The table lists the calculated minimum optical phonon frequency, formation energy, density and elastic constant C12 of 12 crystals that contain gold, obtained with PET-MAD-S 1.6 in UPET.

```
crystal       structure  min. optical phonon at Γ (cm⁻¹)  formation energy (eV/atom)  density (g/cm³)  C12 (GPa)
CuAuPt2         Heusler                            93.86                       0.076            17.73     212.51
AgAu2Sn           F-43m                            71.04                       0.066            13.42     101.43
BeAuSb           P6_3mc                            29.16                       0.060             8.87      93.13
VAu3             P4/mmm                            44.86                      -0.007            16.05     105.26
TlAuTe2           I-4m2                            29.59                      -0.033             8.81      32.38
CuAuSn2           P-3m1                            69.53                      -0.070             9.98      71.64
InAuPd     half-Heusler                           110.22                      -0.163            11.15     110.55
AgAuPd2Sn          P3m1                            65.66                      -0.173            11.12     109.27
BaAu4S6            R-3m                            40.56                      -0.407             5.09     190.04
Rb5AuSe3          P-62m                            16.87                      -0.988             3.84      19.50
Cs2AuPCl6        P4/mmm                          -203.04                      -1.223             4.22      27.59
Cs2AuF4          I4/mmm                            51.02                      -2.153             5.84      34.38
```

Of the crystals listed, CuAuPt2 has the highest elastic constant C12 (212.51 GPa) and Rb5AuSe3 the lowest elastic constant C12 (19.50 GPa). A higher elastic constant C12 tends to go with a higher density. BaAu4S6 departs from this: its elastic constant C12 is higher than that of AgAu2Sn (190.04 GPa against 101.43 GPa), yet its density is lower (5.09 g/cm³ against 13.42 g/cm³). InAuPd and VAu3 also depart from the tendency: InAuPd has the higher elastic constant C12 (110.55 GPa against 105.26 GPa), yet its density is lower (11.15 g/cm³ against 16.05 g/cm³).

The table reports imaginary phonon frequencies with a negative sign. A structure with such a frequency is not stable in the form considered.